### Formation energy and mean nearest-neighbour distance for a set of crystals that contain tungsten

The values below are calculated, not measured. They give the formation energy and mean nearest-neighbour distance of 13 crystals that contain tungsten, from r2SCAN+D3(BJ) runs in the unnamed plane-wave code. The mean atomic mass is not a calculated result. It follows from the formula.

\begin{tabular}{lrrrr}
\hline
crystal & structure & formation energy (eV/atom) & mean atomic mass (u) & mean nearest-neighbour distance (Å) \\
\hline
WGe2 & I4/mmm & 0.0747 & 110 & 2.6607 \\
WMoTe2Se2 & P3m1 & -0.4072 & 115 & 2.5977 \\
WSi2 & P6\_422 & -0.3073 & 80 & 2.5518 \\
HfWS4 & P-3m1 & -1.2346 & 82 & 2.4754 \\
Hf2ReWSe3S5 & Pm & -1.0449 & 94 & 2.4693 \\
WSeS & P-6m2 & -0.7956 & 98 & 2.4576 \\
WMo3Se4S4 & Cm & -0.8850 & 76 & 2.4392 \\
Nb2WMoS8 & Pmm2 & -1.1493 & 60 & 2.4171 \\
WMoS4 & P-3m1 & -1.0331 & 68 & 2.4022 \\
WMo3S8 & Imm2 & -1.0510 & 61 & 2.3998 \\
ReW2MoS8 & Pm & -0.8644 & 76 & 2.3917 \\
Cu2WS4 & P-42m & -0.5706 & 63 & 2.2509 \\
RbWO3 & cubic perovskite & -2.2660 & 63 & 2.1438 \\
\hline
\end{tabular}

The mean atomic mass and the mean nearest-neighbour distance tend to rise together. A higher mean atomic mass usually comes with a larger mean nearest-neighbour distance. Compare WSeS and WSi2: mean atomic mass 98 u and 80 u, mean nearest-neighbour distance 2.4576 Å and 2.5518 Å. Here the crystal with the higher mean atomic mass has the smaller mean nearest-neighbour distance, against the trend. The mean nearest-neighbour distance ranges from 2.1438 Å for RbWO3 to 2.6607 Å for WGe2.